### Crystals of space group P3m1 that contain antimony: calculated formation energy, mean nearest-neighbour distance and density

Calculated values of the formation energy, mean nearest-neighbour distance and density are reported for 15 crystals of space group P3m1 that contain antimony. UPET was used throughout, with PET-OMAD-S as the method. The mean atomic mass in the table is not a result of the calculations but follows directly from the chemical formula.

| crystal | formation energy (eV/atom) | mean nearest-neighbour distance (Å) | density (g/cm³) | mean atomic mass (u) |
|---|---|---|---|---|
| GaB2Sb3 | 0.3273 | 2.32 | 6.037 | 76.10 |
| BeGeSb2 | 0.1072 | 2.49 | 5.406 | 81.29 |
| B3SbAsP | 0.0643 | 2.04 | 5.047 | 43.35 |
| GaBSbN3 | 0.0544 | 1.80 | 6.170 | 40.72 |
| Ga3In4BSb8 | 0.0458 | 2.58 | 5.742 | 103.33 |
| GaBSbN | 0.0302 | 1.85 | 6.039 | 54.08 |
| In3Bi2Sb | 0.0119 | 2.87 | 6.651 | 147.36 |
| AlSbPN | −0.0295 | 2.19 | 4.239 | 48.43 |
| GaIn5Sb6 | −0.0690 | 2.78 | 5.662 | 114.53 |
| AuGe2SbTe5 | −0.0773 | 2.91 | 7.676 | 122.44 |
| GaAlSb2 | −0.1153 | 2.65 | 4.900 | 85.06 |
| AlIn2Sb2As | −0.1155 | 2.68 | 5.222 | 95.84 |
| Al5GaSb2As4 | −0.2758 | 2.49 | 4.161 | 62.32 |
| B4SbN3 | −0.2872 | 1.67 | 4.922 | 25.88 |
| ZrPbSbN | −0.5517 | 2.42 | 7.751 | 108.55 |

In most cases, the mean nearest-neighbour distance is larger where the mean atomic mass is higher. This tendency does not hold for ZrPbSbN and GaAlSb2. Although ZrPbSbN has the higher mean atomic mass of the two (108.55 u against 85.06 u), its mean nearest-neighbour distance, 2.42 Å, is smaller than that of GaAlSb2, 2.65 Å. The mean nearest-neighbour distance ranges from 1.67 Å for B4SbN3 to 2.91 Å for AuGe2SbTe5.

The synthesizability of these crystals cannot be inferred from calculations of this kind, and a number of them exist only on paper.